## Films with (001) faces and their calculated density of states near the Fermi level and work function

For 6 films with (001) faces the table gives density of states near the Fermi level and work function. The numbers were calculated with RPBE, run in VASP 6.6.1. The atoms sit where a prior LDA relaxation put them.

| crystal | crystal structure | film | DOS within 0.2 eV of the Fermi level (states/eV per atom) | work function (eV) |
|---|---|---|---|---|
| CoNi2CuPt2(001) | – | 12 Å, Co at the surface | 1.208 | 5.1 |
| Al2CoRu(001) | P2_1 | 4.7 Å | 1.137 | 4.2 |
| MnGe(001) | P2_13 | 9.2 Å | 0.637 | 4.1 |
| Ti2N(001) | I4_1/amd | 10.9 Å | 0.582 | 3.3 |
| PdSi(001) | Pnma | 12.1 Å | 0.422 | 4.5 |
| PdSe2(001) | Pa-3 | 9.2 Å | 0.404 | 4.6 |

There is no clear pattern between density of states near the Fermi level and work function across these crystals. The largest work function belongs to CoNi2CuPt2(001), at 5.1 eV, and the smallest work function to Ti2N(001), at 3.3 eV.